**Results for crystals that contain zinc: bulk modulus and shear modulus**

The table lists the bulk modulus and shear modulus of 16 crystals that contain zinc, as calculated at the PBEsol level with VASP.

\begin{tabular}{lrrr}
\hline
crystal & structure & bulk modulus (GPa) & shear modulus (GPa) \\
\hline
Zn3CuO4 & Pm-3m & 192 & 64.0 \\
Zn2PdPt & Pmmm & 190 & 69.2 \\
Zn2NiPt & Pmmm & 188 & 71.0 \\
ZnPd3 & Cmmm & 186 & 58.9 \\
Mn2ZnNi & P4/mmm & 137 & 53.3 \\
MnZn2Au & P4/mmm & 132 & 43.3 \\
ZnCdC2O6 & R-3 & 117 & 44.2 \\
LuYZnOs & F-43m & 113 & 44.2 \\
MgZnSe2 & R-3m & 73 & 35.2 \\
Mg2ZnCdS3O & Pm & 73 & 21.3 \\
Mg3ZnSe4 & Pm-3m & 69 & 42.5 \\
Zn4TeS3 & Amm2 & 68 & 30.4 \\
Zn2CdHgSe2S2 & P3m1 & 62 & 21.0 \\
ZnIn & C2/m & 55 & 17.9 \\
Zn2Cd2Te3Se & C2 & 49 & 19.0 \\
Rb4ZnP2 & R-3m & 16 & 7.7 \\
\hline
\end{tabular}

The extremes of the bulk modulus are given by Zn3CuO4 with 192 GPa at the upper end and by Rb4ZnP2 with 16 GPa at the lower end. A higher shear modulus is, in most cases, accompanied by a higher bulk modulus.

Zn2NiPt goes against this: its shear modulus is higher than that of Zn3CuO4 (71.0 GPa against 64.0 GPa), yet its bulk modulus is lower (188 GPa against 192 GPa). When the crystals are divided according to whether they contain selenium, mean bulk moduli of 63 GPa (for the 4 that do) and 122 GPa (for the others) are found.

Whether all of these crystals can be made is not shown by calculations of this kind, and some of them exist only on paper.